# A table of density of states near the Fermi level, maximum atomic spin moment and degree of spin polarisation near the Fermi level for crystals that contain aluminium

The table below lists the density of states near the Fermi level, maximum atomic spin moment and degree of spin polarisation near the Fermi level of 11 crystals that contain aluminium, all calculated with PBE in FLEUR.

| crystal | structure | DOS within 0.2 eV of the Fermi level (states/eV per atom) | max. spin moment of an atom (μB) | degree of spin polarisation (%) |
|---|---|---|---|---|
| AlCo6W | P-6m2 | 1.124 | 1.048 | 58 |
| AlNi6Cu | P4/mmm | 1.075 | 0.400 | 46 |
| AlFe3 | Fm-3m | 0.887 | 2.411 | 48 |
| Al2Co3Cu3 | R-3m | 0.885 | 1.733 | 60 |
| AlNi6Si | P4/mmm | 0.868 | 0.132 | 28 |
| TiAl2Ag | Heusler | 0.859 | 0.541 | 33 |
| TiAlCoAg | P4mm | 0.830 | 0.464 | 25 |
| AlCoAg | R3m | 0.668 | 1.264 | 45 |
| Al3CoNi2 | Cmmm | 0.581 | 0.288 | 4 |
| Mn2AlB2 | Cmmm | 0.528 | 0.382 | 28 |
| MnAl4Cu | I422 | 0.381 | 1.175 | 44 |

The density of states near the Fermi level spans from 0.381 states/eV per atom for MnAl4Cu up to 1.124 states/eV per atom for AlCo6W. A tendency can be seen for the density of states near the Fermi level to be higher in crystals whose degree of spin polarisation near the Fermi level is higher. Against this trend, MnAl4Cu has a higher degree of spin polarisation near the Fermi level than TiAlCoAg (44 % and 25 %), but a density of states near the Fermi level that is lower, 0.381 states/eV per atom as opposed to 0.830 states/eV per atom. Another counterexample is provided by AlCoAg and AlNi6Si. With 45 %, AlCoAg has a higher degree of spin polarisation near the Fermi level than AlNi6Si, which has 28 %, but the density of states near the Fermi level of AlCoAg, 0.668 states/eV per atom, is lower than that of AlNi6Si, 0.868 states/eV per atom.